## Table of band gap, formation energy and degree of spin polarisation near the Fermi level, crystals that contain hydrogen

All values below are calculated results, not measurements: band gap, formation energy and degree of spin polarisation near the Fermi level of 6 crystals that contain hydrogen, obtained with PBE using VASP.

| crystal | structure | band gap (eV) | formation energy (eV/atom) | degree of spin polarisation (%) |
|---|---|---|---|---|
| VSnH3 | Cmcm | 0.00 | 0.258 | 40 |
| TiFeH2 | Pmma | 0.00 | −0.246 | 13 |
| FeCu2H6 | Fm-3m | 0.00 | 0.326 | 66 |
| Ni4HCl | P2/m | 0.00 | 0.192 | 55 |
| ZrVH3 | Cmcm | 0.00 | −0.246 | 23 |
| Mn4H5 | P-42m | 0.00 | 0.063 | 41 |

Crystals with a higher formation energy tend to have a higher degree of spin polarisation near the Fermi level as well, though not without exceptions. The tendency breaks for VSnH3 and Ni4HCl. Although the formation energy of VSnH3 (0.258 eV/atom) is higher than that of Ni4HCl (0.192 eV/atom), the degree of spin polarisation near the Fermi level of VSnH3 (40 %) is lower than that of Ni4HCl (55 %). With PBE, band gaps are usually smaller than the measured values.